This page gives calculated distance to the site's neighbours and change in volume per atom for 11 point defects in crystals that contain magnesium. The calculations were done in UPET at the PET-OMAD-S level.

\begin{tabular}{lrrrr}
\hline
crystal & crystal structure & defect & mean distance to neighbours (Å) & change in volume (\%) \\
\hline
CaMg3 & Fm-3m & Au-doped, cell of 32 atoms & 2.99 & -2.6 \\
Mg3Zn4Se4S3 & Imm2 & 25\% P & 2.36 & -1.9 \\
MgCu4Sn & F-43m & Pb-doped, cell of 24 atoms & 2.95 & 1.0 \\
SrCaMg4 & P6\_3mc & 12.5\% Cd & 3.04 & -2.8 \\
Mg2Zn3Te5 & R3m & As-doped, cell of 40 atoms & 2.51 & -1.1 \\
Mg4GaBi & R-3m & 25\% Pb & 2.95 & -0.6 \\
Mg3Au & P6\_3/mmc & Cu-doped, cell of 32 atoms & 2.88 & -0.5 \\
MgCu2GeTe4 & I-42m & 25\% As & 2.42 & -6.1 \\
MgZn3O4 & P3m1 & 5.56\% Al & 1.80 & -0.2 \\
Mg5Ge & R32 & Zn-doped, cell of 24 atoms & 3.04 & -1.7 \\
Mg2AsCl & P3m1 & Te-doped, −1.2\% biaxial strain in the (0001) plane, cell of 36 atoms & 2.68 & 1.4 \\
\hline
\end{tabular}

The largest change in volume per atom in the table belongs to Te-doped Mg2AsCl (1.4 %), the smallest change in volume per atom to MgCu2GeTe4 with 25% As (-6.1 %). In this table the distance to the site's neighbours and the change in volume per atom do not seem to be related in any clear way. The distance to the site's neighbours hardly differs between Au-doped CaMg3 (2.99 Å) and Pb-doped MgCu4Sn (2.95 Å). The change in volume per atom does, though: -2.6 % for Au-doped CaMg3, 1.0 % for Pb-doped MgCu4Sn.